# Effective electron mass and band gap for a set of crystals that contain vanadium

The table below lists the calculated effective electron mass and band gap of 6 crystals that contain vanadium, obtained with PBE in VASP 6.6.1. Structural relaxation was not part of these runs: it had been done before with PBEsol. Keep in mind that the mean atomic mass follows from the formula alone. Keep in mind that PBE usually gives band gaps smaller than those measured.

| crystal | mean atomic mass (u) | electron mass (mₑ) | band gap (eV) |
|---|---|---|---|
| Mg2VBO6 (R3) | 20.64 | 2.89 | 2.93 |
| NbVMn2O7 (Cm) | 33.25 | 2.06 | 0.46 |
| Sr3V2O8 (R-3m) | 37.90 | 2.07 | 3.68 |
| TaNbV2O10 (P1) | 38.27 | 1.34 | 1.69 |
| VAg3O4 (C2/c) | 54.82 | 1.29 | 0.86 |
| NbVAg6O8 (C2) | 57.44 | 1.54 | 0.95 |

- As a rule, though not without exceptions, a higher mean atomic mass goes with a smaller effective electron mass in this table.
- Against the tendency, Sr3V2O8 combines a higher mean atomic mass than NbVMn2O7 (37.90 u against 33.25 u) with an effective electron mass that is larger (2.07 mₑ against 2.06 mₑ).
- Both Sr3V2O8 and TaNbV2O10 have close values of mean atomic mass (37.90 u and 38.27 u), yet Sr3V2O8 has an effective electron mass of 2.07 mₑ and TaNbV2O10 one of 1.34 mₑ.
- Of all entries, Mg2VBO6 shows the largest effective electron mass (2.89 mₑ), while VAg3O4 shows the smallest (1.29 mₑ).